A comparison of effective electron mass and minimum direct gap among crystals that contain sulfur

The following table summarises calculated effective electron mass and minimum direct gap for 8 crystals that contain sulfur, obtained with TASK in GPAW 26.7.0. All structures entering these calculations had previously been relaxed with PBE. The mean atomic mass given in the table is not a calculated result but follows directly from the chemical formula.

```json
[
  {"crystal": "Zn2HgSeS2", "structure": "P3m1", "electron mass (mₑ)": 0.16, "minimum direct gap (eV)": 0.683, "mean atomic mass (u)": 79},
  {"crystal": "Cd6TeSe2S3", "structure": "P3m1", "electron mass (mₑ)": 0.18, "minimum direct gap (eV)": 1.139, "mean atomic mass (u)": 88},
  {"crystal": "ZnHgS2", "structure": "P6_3mc", "electron mass (mₑ)": 0.16, "minimum direct gap (eV)": 1.548, "mean atomic mass (u)": 83},
  {"crystal": "Zn2CdSeS2", "structure": "P3m1", "electron mass (mₑ)": 0.22, "minimum direct gap (eV)": 1.954, "mean atomic mass (u)": 64},
  {"crystal": "Be2TeS", "structure": "P-4m2", "electron mass (mₑ)": 0.30, "minimum direct gap (eV)": 2.739, "mean atomic mass (u)": 44},
  {"crystal": "MgCdS2", "structure": "R-3m", "electron mass (mₑ)": 0.35, "minimum direct gap (eV)": 3.052, "mean atomic mass (u)": 50},
  {"crystal": "MgZnSeS", "structure": "P3m1", "electron mass (mₑ)": 0.26, "minimum direct gap (eV)": 3.302, "mean atomic mass (u)": 50},
  {"crystal": "ZnBeS2", "structure": "I-42d", "electron mass (mₑ)": 0.39, "minimum direct gap (eV)": 4.421, "mean atomic mass (u)": 35}
]
```

Separating the table into the 4 crystals that contain selenium and the rest gives mean values of the effective electron mass of 0.21 mₑ and 0.30 mₑ respectively. Sorting the crystals by minimum direct gap reveals a general tendency for the effective electron mass to be larger where the minimum direct gap is larger. The trend does not hold for every pair. For ZnHgS2 the minimum direct gap is 1.548 eV, larger than the 1.139 eV of Cd6TeSe2S3, but the effective electron mass of ZnHgS2 is 0.16 mₑ, which is smaller than the 0.18 mₑ found for Cd6TeSe2S3.